# Computed electron affinity, band gap and ionisation energy, films with (11-20) faces

This table collects electron affinity, band gap and ionisation energy for 7 films with (11-20) faces, all obtained from revPBE+D3(BJ) calculations in VASP. The crystal structures were relaxed beforehand with a different method, PBE.

| crystal | crystal structure | film | electron affinity (eV) | band gap (eV) | ionisation energy (eV) |
|---|---|---|---|---|---|
| CaAl2Ge2(11-20) | P-3m1 | 4.2 Å | 3.492 | 0.79 | 4.284 |
| AlGaCu2O4(11-20) | P-3m1 | 7.4 Å | 3.671 | 0.91 | 4.583 |
| GaIn2SbAs2(11-20) | P3m1 | 8.8 Å | 3.867 | 0.84 | 4.704 |
| GaAlAs2(11-20) | R3m | 12.2 Å | 4.005 | 1.04 | 5.045 |
| AlInAs2(11-20) | R3m | 8.4 Å | 3.798 | 1.29 | 5.087 |
| Cd2SeS(11-20) | P3m1 | 6.4 Å | 3.908 | 1.94 | 5.847 |
| MgZnSeS(11-20) | P3m1 | 8.1 Å | 3.373 | 2.70 | 6.075 |

As a rule, the band gap is larger for the crystals whose ionisation energy is higher. Compare GaIn2SbAs2(11-20) and AlGaCu2O4(11-20). The ionisation energy is 4.704 eV for GaIn2SbAs2(11-20) and 4.583 eV for AlGaCu2O4(11-20), and the band gap is 0.84 eV for GaIn2SbAs2(11-20) and 0.91 eV for AlGaCu2O4(11-20). The crystal with the higher ionisation energy thus has the smaller band gap, against the tendency.